## Point defects in crystals that contain tin: density of states near the Fermi level, distance to the site's neighbours and change in volume per atom

In this experiment 17 point defects in crystals that contain tin were calculated with PBE+D3(BJ) in VASP, and their density of states near the Fermi level, distance to the site's neighbours and change in volume per atom are set out below.

| crystal | crystal structure | defect | DOS within 0.4 eV of the Fermi level (states/eV per atom) | mean distance to neighbours (Å) | change in volume (%) |
|---|---|---|---|---|---|
| Sn4Te3S5 | Cm | 25% Al | 0.297 | 2.529 | -4.7 |
| PtSnSe4 | P-3m1 | N-doped, cell of 24 atoms | 0.254 | 2.166 | -2.7 |
| SnO | P4/nmm | 12.5% In | 0.117 | 2.325 | -2.2 |
| TiSnSe2S2 | P2/m | Nb-doped, cell of 24 atoms | 0.318 | 2.504 | -2.1 |
| CdSn5O6 | Pm | 16.7% N | 0.172 | 2.206 | -1.5 |
| TiSnSe4 | P2_1/m | 25% In | 0.329 | 2.744 | -1.2 |
| ZrSnTe4 | P-3m1 | 6.25% Bi | 0.483 | 3.079 | -0.7 |
| NbSn2S6 | P-3m1 | 25% In | 0.375 | 2.589 | -0.6 |
| TiNbSn2S8 | P3m1 | In-doped, cell of 36 atoms | 0.366 | 2.580 | -0.5 |
| PtSnTe4 | P2/m | Ta-doped, cell of 24 atoms | 0.492 | 2.783 | -0.2 |
| Ge2Sn | P3m1 | P-doped, cell of 24 atoms | 0.144 | 2.557 | -0.1 |
| TiSnTe2S2 | P3m1 | Sb-doped, cell of 24 atoms | 0.515 | 2.608 | 0.2 |
| HfSnTeSe3 | P3m1 | 3.7% Cl | 0.190 | 2.820 | 0.3 |
| ReSnS4 | P-6m2 | Se-doped, cell of 24 atoms | 0.348 | 2.578 | 0.8 |
| NbSnS4 | P-3m1 | 6.25% Sb | 0.312 | 2.854 | 1.2 |
| Sn2TeSeS2 | P3m1 | 25% Ga, +1% biaxial strain in the (0001) plane | 0.256 | 2.917 | 1.9 |
| TiSn3Se8 | C2/m | 12.5% Sb | 0.306 | 2.795 | 3.7 |

No crystal in the table exceeds ZrSnTe4 with 6.25% Bi in distance to the site's neighbours (3.079 Å), and none falls below N-doped PtSnSe4 (2.166 Å). Sorting the table by distance to the site's neighbours shows the change in volume per atom increasing for the most part. The tendency fails for ZrSnTe4 with 6.25% Bi relative to Se-doped ReSnS4: the distance to the site's neighbours is larger for ZrSnTe4 with 6.25% Bi (3.079 Å, as against 2.578 Å), whereas the change in volume per atom is smaller (-0.7 %, as against 0.8 %). For the 6 crystals that contain tellurium, the mean distance to the site's neighbours comes to 2.789 Å. The remaining crystals average 2.536 Å. Similar values of distance to the site's neighbours need not imply similar values of change in volume per atom: HfSnTeSe3 with 3.7% Cl and TiSn3Se8 with 12.5% Sb have 2.820 Å and 2.795 Å, but 0.3 % and 3.7 %.